### Density of states near the Fermi level and net spin moment per atom across crystals that contain tellurium

For 6 crystals that contain tellurium, the table gives the density of states near the Fermi level and net spin moment per atom as calculated with LAK in VASP 6.6.1. Before these calculations, the crystal structures are relaxed with rev-vdW-DF2.

| crystal | DOS within 0.2 eV of the Fermi level (states/eV per atom) | net moment per atom (μB) |
|---|---|---|
| TaCrTe4 (P2/m) | 0.23 | 0.464 |
| TaFeTe4 (P2/m) | 0.52 | 0.442 |
| Re2Te3Se (P3m1) | 0.34 | 0.333 |
| V2TeSe2 (R3m) | 0.85 | 0.812 |
| MgTiGe2Te5 (P3m1) | 0.32 | 0.031 |
| FeTe2 (CdI2 type) | 0.80 | 0.736 |

Of all crystals listed, V2TeSe2 shows the largest net spin moment per atom, at 0.812 μB, while MgTiGe2Te5 shows the smallest, at 0.031 μB. The net spin moment per atom and the density of states near the Fermi level follow a common tendency, with a larger net spin moment per atom generally going with a higher density of states near the Fermi level. Compared with Re2Te3Se, TaCrTe4 has a larger net spin moment per atom (0.464 μB against 0.333 μB) but a lower density of states near the Fermi level (0.23 states/eV per atom against 0.34 states/eV per atom), contrary to the trend.